### Point defects in crystals that contain lithium and their calculated defect formation energy and maximum gap near the Fermi level

Calculated values of the defect formation energy and maximum gap near the Fermi level for 10 point defects in crystals that contain lithium are summarized below. The calculations used r2SCAN as implemented in VASP.

```
crystal     crystal structure                                     defect  defect formation energy (eV)  max. gap near the Fermi level (eV)
Li2SiO3                Cmc2_1        Li-on-Si antisite, cell of 48 atoms                        10.150                               4.470
Li3Al2GaO6               C2/m  O vacancy (site 2 of 2), cell of 47 atoms                         6.492                               4.392
Li6PBrO5                F-43m               Br vacancy, cell of 51 atoms                         4.714                               3.875
LiCoO2                   R-3m               Co vacancy, cell of 27 atoms                         4.042                               0.969
Li2NiO2                  Immm               Li vacancy, cell of 44 atoms                         2.883                               1.010
Li3AsO4                Pmn2_1          Li interstitial, cell of 33 atoms                         1.325                               4.865
LiHS                   Pmc2_1          Li interstitial, cell of 25 atoms                         0.789                               2.523
LiC                      Immm          Li interstitial, cell of 33 atoms                         0.544                               3.552
Li6BrClO2              P4/mmm        Br-on-Cl antisite, cell of 40 atoms                         0.539                               5.188
LiInTe2                 I-42d          Li interstitial, cell of 33 atoms                        -0.171                               1.541
```

No systematic connection between the maximum gap near the Fermi level and the defect formation energy is apparent in these results. The values of the maximum gap near the Fermi level span a range between the Co vacancy in LiCoO2, at 0.969 eV, and the Br-on-Cl antisite in Li6BrClO2, at 5.188 eV.